**Crystals of the NiAs type compared by density and volume per atom**

The table lists density and volume per atom for 17 crystals of the NiAs type. All values were calculated with r2SCAN in VASP.

| crystal | density (g/cm³) | volume per atom (Å³) |
|---|---|---|
| HfN | 13.91 | 11.49 |
| RhBi | 12.28 | 21.08 |
| PdSb | 9.18 | 20.64 |
| PdTe | 8.94 | 21.74 |
| ZnO | 6.84 | 9.88 |
| TiTe | 6.76 | 21.56 |
| GaSb | 6.67 | 23.84 |
| InP | 5.75 | 21.07 |
| SrO | 5.06 | 17.00 |
| GaP | 4.96 | 16.86 |
| AlAs | 4.68 | 18.06 |
| SiC | 4.01 | 8.31 |
| NaI | 3.69 | 33.72 |
| MgO | 3.58 | 9.34 |
| KI | 3.09 | 44.65 |
| NaCl | 2.21 | 21.95 |
| NaH | 1.45 | 13.78 |

No clear trend links the volume per atom to the density here. The density follows from two quantities. These are the mean atomic mass and the volume per atom. Dividing the first by the second, in u and Å³, and multiplying by 1.6605 yields g/cm³.